Computed mean nearest-neighbour distance, density of states near the Fermi level and Fermi velocity of selected crystals with the rock-salt structure

The table lists the mean nearest-neighbour distance, density of states near the Fermi level and Fermi velocity of 8 crystals with the rock-salt structure, calculated with r2SCAN+D4 in VASP. Unlike the other columns, the mean atomic mass is not calculated but taken from the formula.

```json
[
  {"crystal": "CdTe", "mean nearest-neighbour distance (Å)": 3.030, "mean atomic mass (u)": 120, "DOS within 0.2 eV of the Fermi level (states/eV per atom)": 0.3, "mean Fermi velocity (×10⁵ m/s)": 5.178},
  {"crystal": "AlAs", "mean nearest-neighbour distance (Å)": 2.618, "mean atomic mass (u)": 51, "DOS within 0.2 eV of the Fermi level (states/eV per atom)": 0.3, "mean Fermi velocity (×10⁵ m/s)": 7.491},
  {"crystal": "LuS", "mean nearest-neighbour distance (Å)": 2.668, "mean atomic mass (u)": 104, "DOS within 0.2 eV of the Fermi level (states/eV per atom)": 0.4, "mean Fermi velocity (×10⁵ m/s)": 9.780},
  {"crystal": "GaSe", "mean nearest-neighbour distance (Å)": 2.723, "mean atomic mass (u)": 74, "DOS within 0.2 eV of the Fermi level (states/eV per atom)": 0.4, "mean Fermi velocity (×10⁵ m/s)": 9.975},
  {"crystal": "LuSe", "mean nearest-neighbour distance (Å)": 2.789, "mean atomic mass (u)": 127, "DOS within 0.2 eV of the Fermi level (states/eV per atom)": 0.4, "mean Fermi velocity (×10⁵ m/s)": 9.154},
  {"crystal": "LuTe", "mean nearest-neighbour distance (Å)": 2.996, "mean atomic mass (u)": 151, "DOS within 0.2 eV of the Fermi level (states/eV per atom)": 0.5, "mean Fermi velocity (×10⁵ m/s)": 8.518},
  {"crystal": "TmP", "mean nearest-neighbour distance (Å)": 2.798, "mean atomic mass (u)": 100, "DOS within 0.2 eV of the Fermi level (states/eV per atom)": 2.5, "mean Fermi velocity (×10⁵ m/s)": 1.154},
  {"crystal": "TmSb", "mean nearest-neighbour distance (Å)": 3.093, "mean atomic mass (u)": 145, "DOS within 0.2 eV of the Fermi level (states/eV per atom)": 2.6, "mean Fermi velocity (×10⁵ m/s)": 1.297}
]
```

A higher mean atomic mass usually goes together with a larger mean nearest-neighbour distance in this table. The trend is broken by LuS and GaSe. With 104 u, LuS has a higher mean atomic mass than GaSe with 74 u, but the mean nearest-neighbour distance of LuS (2.668 Å) is smaller than that of GaSe (2.723 Å).